**Crystals that contain aluminium: band gaps**

Using PySCF 2.15.1 with PBEsol+D3, the band gaps were calculated for 9 crystals that contain aluminium. The table shows the results. Structures were not relaxed with the method used here but earlier, with r2SCAN. The mean atomic mass follows from the chemical formula alone and did not need any calculation.

```
crystal,structure,mean atomic mass (u),band gap (eV)
AlSb,P4_2/mnm,74.4,0.64
AlCuTe2,I-42d,86.4,1.10
Al3InAs2P2,Pmm2,50.9,1.10
AlN,P4_2/mnm,20.5,3.87
AlGaCu2Te4,I-4,91.8,0.60
Al2Se3,Cc,58.2,1.77
AlInSbP,Pmm2,73.6,0.19
AlP,P4_2/mnm,29.0,1.66
AlS,Pnnm,29.5,1.68
```

- Looking at the band gap column, the largest value belongs to AlN (3.87 eV) and the smallest to AlInSbP (0.19 eV).
- A larger band gap mostly goes with a lower mean atomic mass in this table.
- Compare AlCuTe2 with AlInSbP. The band gap of AlCuTe2 is larger (1.10 eV against 0.19 eV), while its mean atomic mass is higher (86.4 u against 73.6 u).